## Calculated volume per atom and band gap for crystals of space group Cmcm that contain oxygen

The table holds calculated volume per atom and band gap. It covers 9 crystals of space group Cmcm that contain oxygen. The calculations used PBE in Quantum ESPRESSO.

| crystal | volume per atom (Å³) | band gap (eV) |
|---|---|---|
| MgTi2O4 | 10.0 | 0.00 |
| CaTiO3 | 11.5 | 2.14 |
| MgTi2O5 | 11.7 | 2.83 |
| SrRuO3 | 12.3 | 0.00 |
| MgHf2O5 | 13.6 | 4.91 |
| MgZr2O5 | 13.7 | 4.33 |
| SrCuO2 | 14.7 | 0.00 |
| BaNiSeO | 20.3 | 0.00 |
| SrBiBrO2 | 22.1 | 3.18 |

There is no clear link between the band gap and the volume per atom in these data. The mean band gap is 3.02 eV for the 4 crystals that contain magnesium, and 1.06 eV for the rest. One element moves down its group in the series MgTi2O5 2.83 eV, MgZr2O5 4.33 eV, MgHf2O5 4.91 eV. The band gap increases at every step.

Expect the PBE band gaps to be smaller than measured values. PBE usually gives volumes slightly larger than measured. Densities are therefore slightly too low.